Density, maximum zone-centre phonon frequency without LO shift and volume per atom for a set of crystals of the CsCl type

Calculations with CHGNet 0.3.0 in the chgnet package give the density, maximum zone-centre phonon frequency without LO shift and volume per atom for each of the 11 crystals of the CsCl type in the table.

| crystal | density (g/cm³) | max. phonon at Γ, no LO shift (cm⁻¹) | volume per atom (Å³) |
|---|---|---|---|
| HfIn | 11.3 | 117.06 | 21.63 |
| HfPb | 13.6 | 73.67 | 23.55 |
| MgPd | 6.7 | 138.92 | 16.18 |
| CsAu | 6.4 | 26.18 | 42.91 |
| BeNi | 6.4 | 262.39 | 8.81 |
| TaRu | 14.6 | 39.79 | 16.05 |
| MgSc | 2.5 | 137.47 | 22.92 |
| AlFe | 5.8 | 259.98 | 11.83 |
| TiRh | 8.3 | 115.63 | 15.04 |
| FeCo | 8.4 | 192.72 | 11.39 |
| MgAu | 10.1 | 155.71 | 18.13 |

Of the crystals in the table, CsAu has the largest volume per atom (42.91 Å³) and BeNi has the smallest volume per atom (8.81 Å³). The volume per atom mostly runs against the maximum zone-centre phonon frequency without LO shift: crystals with a higher maximum zone-centre phonon frequency without LO shift generally show a smaller volume per atom. An exception can be seen in MgSc and TaRu. With a maximum zone-centre phonon frequency without LO shift of 137.47 cm⁻¹ against 39.79 cm⁻¹, MgSc has the higher maximum zone-centre phonon frequency without LO shift, and still its volume per atom is larger: 22.92 Å³ against 16.05 Å³ for TaRu.